### Calculated effective electron mass, band gap and effective hole mass for crystals of space group P-43m that contain selenium

For 6 crystals of space group P-43m that contain selenium, mBJ calculations in VASP 6.6.1 yield the effective electron mass, band gap and effective hole mass shown in the table. These calculations use structures previously relaxed with PBEsol.

| crystal | electron mass (mₑ) | band gap (eV) | hole mass (mₑ) |
|---|---|---|---|
| Mg3ZnSe4 | 0.253 | 3.60 | 0.64 |
| Mg3CdSe4 | 0.250 | 3.34 | 0.61 |
| MgZn3Se4 | 0.209 | 3.03 | 0.46 |
| Mg3HgSe4 | 0.226 | 2.38 | 0.57 |
| Mg3PbSe4 | 0.655 | 2.31 | 0.92 |
| Cd4Te3Se | 0.150 | 1.71 | 0.32 |

The order by effective hole mass repeats the order by effective electron mass exactly.